## Density and volume per atom of crystals that contain cobalt

For 6 crystals that contain cobalt, the density and volume per atom given here were calculated with PET-OMAD-S, using UPET 0.3.1.

```
crystal     structure  density (g/cm³)  volume per atom (Å³)
Ta2NbCo12W     I4/mmm           12.202                  11.4
CoBiO3           P4mm            9.413                  11.1
GaCo        CsCl type            9.323                  11.5
AlCoAg           I4mm            8.032                  13.4
Y2FeCo3B4        C222            6.543                  11.5
Co3NiSi8         R-3m            5.063                  12.6
```

With 12.202 g/cm³, Ta2NbCo12W shows the highest density of the set, while Co3NiSi8, with 5.063 g/cm³, shows the lowest. In general, a larger volume per atom goes together with a lower density in this set, although the relation is not strict. Ta2NbCo12W and CoBiO3 illustrate that the relation is not strict: Ta2NbCo12W has the larger volume per atom of the two (11.4 Å³ against 11.1 Å³), yet the higher density (12.202 g/cm³ against 9.413 g/cm³). The higher density of Ta2NbCo12W compared with CoBiO3 comes from its mean atomic mass, 84.12 u as opposed to 63.18 u, which more than offsets its larger volume per atom.